### Point defects in crystals that contain nitrogen compared by maximum shift of a host atom and outward shift of the neighbours

The table below holds calculated values of maximum shift of a host atom and outward shift of the neighbours for 14 point defects in crystals that contain nitrogen. All of them come from PET-OMAD-S runs in UPET 0.3.1.

```
crystal,crystal structure,defect,max. shift of a host atom (Å),mean outward shift of neighbours (Å)
Ga8As7N,R3,"N-on-As antisite (site 2 of 3), cell of 32 atoms",0.4,-0.39
Al2GaInN4,Pm,"Al-on-In antisite, cell of 32 atoms",0.2,-0.20
AlGaAsN,P3m1,"As-on-Al antisite (1-fold site), cell of 32 atoms",0.2,-0.09
HfTi4N5,R-3m,"Ti-on-Hf antisite, cell of 40 atoms",0.0,-0.04
YSc2InN4,P2/m,"Y-on-In antisite, cell of 32 atoms",0.0,0.00
TaVN,P4/nmm,"Ta vacancy, cell of 23 atoms",0.1,0.03
TaNb3N4,Imm2,"Nb vacancy (site 2 of 2), cell of 31 atoms",0.1,0.04
AlGa3As2N2,Cmm2,"Ga-on-Al antisite, cell of 32 atoms",0.0,0.04
Al2GaN3,Cmc2_1,"Ga-on-Al antisite (site 2 of 2), cell of 48 atoms",0.1,0.05
MoN,WC type,"Mo vacancy, cell of 35 atoms",0.1,0.05
HfTiCN,R3m,"Hf vacancy, cell of 63 atoms",0.1,0.06
Ti2CN,R-3m,"Ti vacancy, cell of 27 atoms",0.1,0.06
AlBAsN,Cm,"Al vacancy, cell of 35 atoms",1.4,0.07
Hf3CN2,C2/m,"Hf vacancy (site 1 of 4), cell of 23 atoms",0.1,0.08
```

Of all entries, the Hf vacancy in Hf3CN2 reaches the largest outward shift of the neighbours (0.08 Å), while the N-on-As antisite in Ga8As7N stays at the smallest (-0.39 Å). Knowing the maximum shift of a host atom tells us little about the outward shift of the neighbours here. Averaged over the 5 crystals that contain gallium, the outward shift of the neighbours is -0.12 Å. The remaining crystals average 0.04 Å.